### Computed values of surface energy and mean nearest-neighbour distance for films that contain tellurium

Calculations with PET-MAD-S 1.6 in UPET 0.3.1 give the surface energy and mean nearest-neighbour distance listed below for 13 films that contain tellurium.

```
crystal            crystal structure    film  surface energy (J/m²)  mean nearest-neighbour distance (Å)
BaTe(110)                  rock salt   5.0 Å                   0.49                                 3.32
Ag2Te(001)                    P2_1/c  15.2 Å                   0.40                                 2.81
CdTe(110)                zinc blende   7.0 Å                   0.32                                 2.79
Cd2TeSe(11-20)                  P3m1   6.7 Å                   0.29                                 2.66
Cd5Te2SeS2(11-20)                R3m   8.7 Å                   0.28                                 2.58
HgZnTe2(11-20)                   R3m   6.8 Å                   0.26                                 2.65
Cd5Te4S(11-20)                   R3m   9.2 Å                   0.25                                 2.70
CdPbTeS(11-20)                   R3m   8.5 Å                   0.22                                 2.59
HgCdTe2(11-20)                  P3m1   4.6 Å                   0.19                                 2.76
HgTe(10-10)                 wurtzite  16.0 Å                   0.16                                 2.81
Sn4PbTe5(110)                 I4/mmm   6.4 Å                   0.15                                 2.92
AlInTe3(0001)                    R-3   6.5 Å                   0.08                                 2.77
K2SiPbTe4(010)                  C2/m   8.4 Å                  -0.07                                 2.86
```

Knowing the mean nearest-neighbour distance of a crystal in this table gives no clear indication of its surface energy.